Calculations with HSE06@PBE in GPAW yield the minimum direct gap, electron affinity and ionisation energy of 6 sheets that contain molybdenum, which the table collects. The geometries come from an earlier relaxation with rVV10.

| crystal | form | minimum direct gap (eV) | electron affinity (eV) | ionisation energy (eV) |
|---|---|---|---|---|
| W2MoS6 | single layer | 2.3 | 3.70 | 5.993 |
| MoS2 | 4 layers | 2.2 | 4.00 | 5.523 |
| MoSe2 | 2 layers | 1.9 | 3.64 | 5.292 |
| WMoSe4 | 2 layers | 1.7 | 3.58 | 5.260 |
| MoTe2 | 4 layers | 1.4 | 3.66 | 4.827 |
| WMoTe4 | 3 layers | 1.4 | 3.50 | 4.809 |

Of the crystals in the table, MoS2 has the largest electron affinity, 4.00 eV, and WMoTe4 the smallest electron affinity, 3.50 eV. On the whole, a larger electron affinity goes with a higher ionisation energy. Compare MoS2 and W2MoS6: the first has the larger electron affinity, 4.00 eV against 3.70 eV, but its ionisation energy is lower, 5.523 eV against 5.993 eV. Taking the 3 crystals that contain tungsten as a group, their mean electron affinity is 3.59 eV, against 3.77 eV for all others.